Calculated density and volume per atom for crystals that contain copper

We look at 11 crystals that contain copper in this table. The density and volume per atom were calculated with SevenNet-l3i5, using SevenNet 0.13.0. The mean atomic mass is listed for comparison. It is worked out from the formula alone.

\begin{tabular}{lrrr}
\hline
crystal & mean atomic mass (u) & density (g/cm³) & volume per atom (Å³) \\
\hline
MgCuO2 (Cm) & 29.96 & 4.19 & 11.88 \\
Mg2CuGeO4 (R3m) & 31.10 & 4.90 & 10.54 \\
CuScO2 (P3m1) & 35.12 & 4.88 & 11.96 \\
MnCu2GeS4 (Pmn2\_1) & 47.86 & 4.12 & 19.27 \\
Al5CuSe8 (F-43m) & 59.30 & 4.59 & 21.46 \\
KCuBi2O6 (R32) & 61.66 & 7.12 & 14.37 \\
HfCu2P2 (P-3m1) & 73.51 & 7.94 & 15.38 \\
CdCu2SnTe2S2 (Fmm2) & 84.69 & 5.41 & 25.99 \\
NiCuSn2 (Pmma) & 89.91 & 8.22 & 18.16 \\
Cu2Pt (P-3m1) & 107.39 & 13.28 & 13.42 \\
Cu2HgSnTe4 (Aem2) & 119.60 & 6.39 & 31.06 \\
\hline
\end{tabular}

- In most cases a higher density goes with a higher mean atomic mass.
- Take Mg2CuGeO4 and MnCu2GeS4. The density of Mg2CuGeO4 is higher, 4.90 g/cm³ against 4.12 g/cm³. But its mean atomic mass is lower, 31.10 u against 47.86 u.
- Look at the volume per atom: 19.27 Å³ for MnCu2GeS4 and 10.54 Å³ for Mg2CuGeO4. The atoms of MnCu2GeS4 are heavier, but they are spread over more room. Since density is mean atomic mass divided by volume per atom, MnCu2GeS4 comes out less dense.